Values of distance to the site's neighbours and change in volume per atom are given for 7 point defects in crystals that contain selenium. All were obtained from PBE+D3(BJ) calculations performed with GPAW.

| crystal | crystal structure | defect | mean distance to neighbours (Å) | change in volume (%) |
|---|---|---|---|---|
| Ga3InSe4 | P3m1 | 25% Sb, −1% biaxial strain in the (0001) plane | 2.8963 | 3.493 |
| Ga4TeSeS2 | P3m1 | Sn-doped, cell of 32 atoms | 2.5683 | 1.204 |
| Bi3TeSe2 | P-3m1 | 8.33% P | 2.7438 | −1.227 |
| PdTeSe | P3m1 | Br-doped, cell of 36 atoms | 2.7100 | 0.899 |
| ZnPbSeS | P3m1 | 12.5% Al | 2.3660 | 0.659 |
| GaIn3TeSe3 | P3m1 | Bi-doped, cell of 32 atoms | 2.8491 | 1.504 |
| SiSe2 | Ibam | 8.33% B | 2.0784 | −1.593 |

Crystals with a larger distance to the site's neighbours generally have a larger change in volume per atom as well. Contrary to this tendency, the change in volume per atom of Bi3TeSe2 with 8.33% P (−1.227 %) is smaller than that of Sn-doped Ga4TeSeS2 (1.204 %), even though the distance to the site's neighbours of Bi3TeSe2 with 8.33% P (2.7438 Å) is larger than that of Sn-doped Ga4TeSeS2 (2.5683 Å). Of the crystals listed, Ga3InSe4 with 25% Sb has the largest distance to the site's neighbours (2.8963 Å) and SiSe2 with 8.33% B the smallest (2.0784 Å).